Calculated elastic constant C44, density and shear modulus of crystals of three elements

This entry gives the calculated elastic constant C44, density and shear modulus for 11 crystals of three elements, obtained with PBEsol in VASP 6.6.1.

```
crystal                C44 (GPa)  density (g/cm³)  shear modulus (GPa)
Ta4NbC5 (P-6m2)               79             12.8               137.41
ScAuGe (half-Heusler)         61              8.8                44.83
Gd2SeO2 (P-3m1)               73              8.1                61.56
FeCo2Si (Heusler)            146              7.9                84.34
LiGa2Co (Heusler)            104              7.0                59.58
Sn2SeS (P4/mmm)               18              5.8                31.73
YAgS2 (R-3m)                   7              5.3                17.93
ZrAlC2 (P4/mmm)               88              5.1               107.61
MgZn2Te3 (P3m1)               15              5.0                18.25
Sc2CdSe4 (I-4)                12              4.3                 7.99
Al3GaH12 (R-3m)               28              1.5                30.53
```

As a rule, the elastic constant C44 is higher where the shear modulus is higher, with some exceptions. One exception involves Ta4NbC5 and FeCo2Si. The shear modulus of Ta4NbC5 (137.41 GPa) exceeds that of FeCo2Si (84.34 GPa), while its elastic constant C44 (79 GPa) is lower than that of FeCo2Si (146 GPa).